Using the unnamed code, I obtained the c-axis Drude plasma energy, basal-plane product of resistivity and mean free path and volume per atom of 10 crystals of space group I-4m2 at the PBEsol level. These calculated values are listed in the table.

```
crystal,c-axis Drude plasma energy (eV),basal-plane product of resistivity and mean free path (×10⁻¹⁶ Ω m²),volume per atom (Å³)
PdPtGe,8.7,17.60,16.249
WMoN,4.6,7.27,11.835
HfPdRuSi2,6.1,16.22,15.113
BaMgSi3,4.4,18.61,21.601
Cu2AgIr,2.6,14.02,13.437
BaMgIn3,2.9,20.10,28.541
BaMgGa3,3.3,18.51,22.999
VWC,2.2,8.48,11.623
Ta2Mo2CN,4.4,12.67,12.563
TiCuAgRu,3.3,33.45,13.952
```

On the whole, the basal-plane product of resistivity and mean free path rises with the volume per atom: where the volume per atom is larger, the basal-plane product of resistivity and mean free path is mostly larger too. An exception is BaMgGa3: its volume per atom of 22.999 Å³ is larger than that of TiCuAgRu (13.952 Å³), but its basal-plane product of resistivity and mean free path is smaller, 18.51 ×10⁻¹⁶ Ω m² compared with 33.45 ×10⁻¹⁶ Ω m². At 28.541 Å³, the volume per atom of BaMgIn3 is the largest in the table. The smallest volume per atom, 11.623 Å³, belongs to VWC. Splitting the table, the 3 crystals that contain magnesium average 24.380 Å³ in volume per atom, while the others average 13.539 Å³.